Below are mean nearest-neighbour distance and minimum direct gap of 12 crystals of space group P-3m1. All values were calculated with PBEsol in GPAW.

```
crystal      mean nearest-neighbour distance (Å)  minimum direct gap (eV)
RbNaSeO4                                    1.93                    3.658
Lu2SO2                                      2.32                    3.038
BaHfSb2O8                                   1.96                    2.585
LaIn2SbO6                                   2.16                    2.312
SnSiO4                                      1.74                    1.946
Rb2LiRhCl6                                  2.57                    1.649
CaBe2As2                                    2.44                    1.339
Rb4TiPtBr12                                 2.72                    1.293
Sb2O3                                       2.25                    0.714
SiGe2                                       2.40                    0.656
Si3Ge                                       2.37                    0.604
CaCd2As2                                    2.76                    0.265
```

Where the minimum direct gap is larger, the mean nearest-neighbour distance is usually smaller. Lu2SO2 does not fit this trend. Its minimum direct gap is larger than that of SnSiO4 (3.038 eV against 1.946 eV), yet its mean nearest-neighbour distance is larger (2.32 Å against 1.74 Å). Mean nearest-neighbour distance ranges from 1.74 Å for SnSiO4 to 2.76 Å for CaCd2As2.